Below are calculated values for 9 films with (110) faces that contain gold. The table gives the density of states near the Fermi level, work function and mean nearest-neighbour distance, computed with PBE in GPAW.

```
crystal         crystal structure                     film  DOS within 0.2 eV of the Fermi level (states/eV per atom)  work function (eV)  mean nearest-neighbour distance (Å)
KNaAu2(110)                P4/mmm                    5.3 Å                                                       0.19               2.850                                 3.06
AuPt(110)                       –  12 Å, Au at the surface                                                       0.92               5.485                                 2.82
InAu(110)                  P4/mmm                    8.0 Å                                                       0.32               4.404                                 2.98
MnAlAu2(110)              Heusler                    4.5 Å                                                       0.49               4.536                                 2.74
CoAuSi2(110)               Pmc2_1                    9.0 Å                                                       0.39               4.852                                 2.31
Al3Cu5Au2(110)                  –  10 Å, Au at the surface                                                       0.32               4.892                                 2.57
LuAuSn(110)                     –   7 Å, Au at the surface                                                       0.95               4.208                                 2.87
LaMgAlAu(110)               F-43m                   10.2 Å                                                       0.69               3.431                                 2.94
AlGaAu(110)          half-Heusler                    6.5 Å                                                       0.41               4.446                                 2.65
```

In general, a larger mean nearest-neighbour distance goes with a smaller work function. Compare AuPt(110) with CoAuSi2(110). The mean nearest-neighbour distance is 2.82 Å for AuPt(110) and 2.31 Å for CoAuSi2(110). The work function is 5.485 eV for AuPt(110) and 4.852 eV for CoAuSi2(110), so it is larger for the crystal with the larger mean nearest-neighbour distance. The largest work function belongs to AuPt(110), at 5.485 eV. The smallest belongs to KNaAu2(110), at 2.850 eV.